## Band gap and mean nearest-neighbour distance of crystals that contain aluminium

The band gap and mean nearest-neighbour distance given here for 8 crystals that contain aluminium are results of AM05 calculations carried out with SIESTA 5.4.2.

```json
[
  {"crystal": "ZnAl4CdO8 (F-43m)", "band gap (eV)": 3.235, "mean nearest-neighbour distance (Å)": 1.947},
  {"crystal": "Sc2AlGaN4 (I-4)", "band gap (eV)": 2.744, "mean nearest-neighbour distance (Å)": 1.968},
  {"crystal": "Al4GaP5 (I-4m2)", "band gap (eV)": 1.492, "mean nearest-neighbour distance (Å)": 2.375},
  {"crystal": "GaAl3As4 (Cm)", "band gap (eV)": 1.389, "mean nearest-neighbour distance (Å)": 2.472},
  {"crystal": "Al2TeS (P4/mmm)", "band gap (eV)": 0.000, "mean nearest-neighbour distance (Å)": 2.762},
  {"crystal": "TaAl2 (fluorite)", "band gap (eV)": 0.000, "mean nearest-neighbour distance (Å)": 2.679},
  {"crystal": "CaAl2 (cubic Laves)", "band gap (eV)": 0.000, "mean nearest-neighbour distance (Å)": 2.965},
  {"crystal": "AlAg (R-3m)", "band gap (eV)": 0.000, "mean nearest-neighbour distance (Å)": 2.779}
]
```

The mean nearest-neighbour distance mostly decreases as the band gap increases.